Crystals of three elements, with calculated Young's modulus and minimum optical phonon frequency

The table lists 10 crystals of three elements with their Young's modulus and minimum optical phonon frequency. All values were calculated with MEAM in LAMMPS 22 Jul 2025.

```
crystal   structure  Young's modulus (GPa)  min. optical phonon at Γ (cm⁻¹)
MnFe2Co2       C2/m                 137.31                           178.91
MnFeNi2        P4mm                 159.74                           118.15
MnFe2Co2       Fmm2                 170.82                            45.38
MnFe4Co3         Pm                 174.07                            63.68
MnFe2Ni3     P4/mmm                 180.39                            81.55
MnFeNi2        Pmmm                 183.43                           125.10
Fe2CoNi2       R-3m                 186.62                            79.08
MnCoNi6        Pmm2                 216.73                           150.70
Cr2Fe2Ni       Fmm2                 221.38                            70.82
FeCo7Ni8       Fmmm                 242.41                           137.38
```

These data show no clear dependence of the Young's modulus on the minimum optical phonon frequency. The largest value of the Young's modulus is 242.41 GPa, for FeCo7Ni8. The smallest is 137.31 GPa, for MnFe2Co2 (C2/m).